Silver-doped crystals: calculated change in volume per atom and substitution energy

For each of 9 silver-doped crystals, we calculated the change in volume per atom and substitution energy with PET-OMat-S, using UPET.

| crystal | crystal structure | defect | change in volume (%) | substitution energy (eV) |
|---|---|---|---|---|
| SiO2 | P4_2/mnm | Ag-doped, cell of 24 atoms | 6.386 | 10.36 |
| CuBC4N4 | P-43m | Ag-doped, cell of 40 atoms | 4.402 | 0.82 |
| SrTiO3 | I4/mcm | Ag-doped, cell of 40 atoms | 1.653 | 10.95 |
| ZnCd3Se2S2 | P3m1 | Ag-doped, cell of 32 atoms | 0.976 | 1.25 |
| Ir | fcc | Ag-doped, cell of 27 atoms | 0.634 | 1.63 |
| MnGa2Se4 | I-4 | Ag-doped, cell of 35 atoms | 0.445 | 0.75 |
| Ni3Pt | Cu3Au type | Ag-doped, cell of 32 atoms | 0.353 | 1.07 |
| Au3Pt5 | I4/mmm | Ag-doped, cell of 32 atoms | −0.104 | −0.18 |
| Zn2HgTe2Se | Cm | Ag-doped, +4.5% biaxial strain in the (10-10) plane, cell of 24 atoms | −0.714 | 0.35 |

In this set, a higher substitution energy generally comes with a larger change in volume per atom, although the relation is not strict. The trend has exceptions. Ag-doped Ir has a higher substitution energy than Ag-doped CuBC4N4 (1.63 eV against 0.82 eV), yet its change in volume per atom, 0.634 %, is smaller than that of Ag-doped CuBC4N4, 4.402 %.